This table gives minimum direct gap and surface energy for 8 films with (001) faces. Calculations done in VASP 6.6.1 at the PBEsol level.

| crystal | crystal structure | film | minimum direct gap (eV) | surface energy (J/m²) |
|---|---|---|---|---|
| TiO2(001) | C2/m | 6.3 Å | 2.8 | 0.550 |
| Na3AsS4(001) | I-43m | 10.5 Å | 1.8 | 0.300 |
| TaAgS3(001) | Pnma | 6.1 Å | 0.4 | 0.169 |
| CsCl(001) | rock salt | 10.3 Å | 4.7 | 0.098 |
| NaH(001) | rock salt | 7.2 Å | 4.3 | 0.235 |
| NaSb(001) | P2_1/c | 5.5 Å | 1.2 | 0.231 |
| BaTiAg2Se4(001) | I222 | 8.4 Å | 1.2 | 0.250 |
| SnF2(001) | P4_12_12 | 10.2 Å | 2.8 | 0.194 |

The surface energy of TiO2(001) is the highest here, 0.550 J/m². That of CsCl(001) is the lowest, 0.098 J/m². Minimum direct gap and surface energy do not follow each other here in any clear way.